### Elastic constant C44, Debye temperature and bulk modulus computed for a set of crystals that contain cadmium

This table collects calculated elastic constant C44, Debye temperature and bulk modulus for 12 crystals that contain cadmium, obtained with PET-MAD-S 1.6+D3(BJ) in UPET.

```json
[
  {"crystal": "Ga2CdS4", "structure": "spinel", "C44 (GPa)": 52, "elastic Debye temperature (K)": 300.7, "bulk modulus (GPa)": 85.3},
  {"crystal": "GaCd2AgS4", "structure": "I-42m", "C44 (GPa)": 24, "elastic Debye temperature (K)": 223.1, "bulk modulus (GPa)": 64.2},
  {"crystal": "CdGeAs2", "structure": "I-42d", "C44 (GPa)": 39, "elastic Debye temperature (K)": 262.0, "bulk modulus (GPa)": 63.8},
  {"crystal": "Zn2Cd4TeS5", "structure": "P3m1", "C44 (GPa)": 15, "elastic Debye temperature (K)": 221.8, "bulk modulus (GPa)": 60.7},
  {"crystal": "Cd2SeS", "structure": "P-4m2", "C44 (GPa)": 21, "elastic Debye temperature (K)": 186.1, "bulk modulus (GPa)": 56.6},
  {"crystal": "Zn2CdHgSe4", "structure": "R3m", "C44 (GPa)": 17, "elastic Debye temperature (K)": 202.0, "bulk modulus (GPa)": 55.0},
  {"crystal": "CdHgSeS", "structure": "P3m1", "C44 (GPa)": 12, "elastic Debye temperature (K)": 167.3, "bulk modulus (GPa)": 53.6},
  {"crystal": "CdAg2SiTe4", "structure": "I-42m", "C44 (GPa)": 21, "elastic Debye temperature (K)": 166.0, "bulk modulus (GPa)": 47.2},
  {"crystal": "AlCd2AgTe4", "structure": "I-42m", "C44 (GPa)": 20, "elastic Debye temperature (K)": 164.3, "bulk modulus (GPa)": 44.0},
  {"crystal": "Cd4HgTe3Se2", "structure": "R3m", "C44 (GPa)": 12, "elastic Debye temperature (K)": 154.2, "bulk modulus (GPa)": 43.3},
  {"crystal": "Mg2ZnCdTe4", "structure": "P-4m2", "C44 (GPa)": 21, "elastic Debye temperature (K)": 188.0, "bulk modulus (GPa)": 40.3},
  {"crystal": "CdTe", "structure": "wurtzite", "C44 (GPa)": 11, "elastic Debye temperature (K)": 153.5, "bulk modulus (GPa)": 40.0}
]
```

Crystals with a higher Debye temperature tend to have a higher elastic constant C44. An exception appears when Zn2Cd4TeS5 is compared with CdAg2SiTe4. With a Debye temperature of 221.8 K against 166.0 K, Zn2Cd4TeS5 has the higher Debye temperature, while its elastic constant C44 (15 GPa) is lower than that of CdAg2SiTe4 (21 GPa). Averaged over the 3 crystals that contain mercury, the elastic constant C44 is 14 GPa. The remaining crystals average 25 GPa.